Data brief: Debye temperature and minimum optical phonon frequency of crystals that contain magnesium

Each row is one of 8 crystals that contain magnesium. The columns give Debye temperature and minimum optical phonon frequency. Every value was calculated with LDA, using GPAW.

| crystal | structure | elastic Debye temperature (K) | min. optical phonon at Γ (cm⁻¹) |
|---|---|---|---|
| Mg2Ge | antifluorite | 447 | 221.6 |
| MgNiAs | half-Heusler | 383 | 183.1 |
| MgZn2CdO4 | Pmm2 | 363 | 72.2 |
| MgS | wurtzite | 350 | 84.6 |
| MgZnSn | half-Heusler | 270 | 161.7 |
| MgAgSn | half-Heusler | 244 | 146.2 |
| MgHg2Te3 | I-4m2 | 150 | 23.1 |
| MgHg2Te3 | P3m1 | 147 | 20.5 |

Mg2Ge has the highest Debye temperature in the table: 447 K. MgHg2Te3 (P3m1) has the lowest: 147 K. Sorting by minimum optical phonon frequency roughly sorts by Debye temperature too. The crystals with a higher minimum optical phonon frequency mostly show a higher Debye temperature. Compare MgZnSn with MgZn2CdO4. The minimum optical phonon frequency of MgZnSn is higher, at 161.7 cm⁻¹ against 72.2 cm⁻¹. The Debye temperature of MgZnSn is lower, at 270 K against 363 K. This breaks the trend.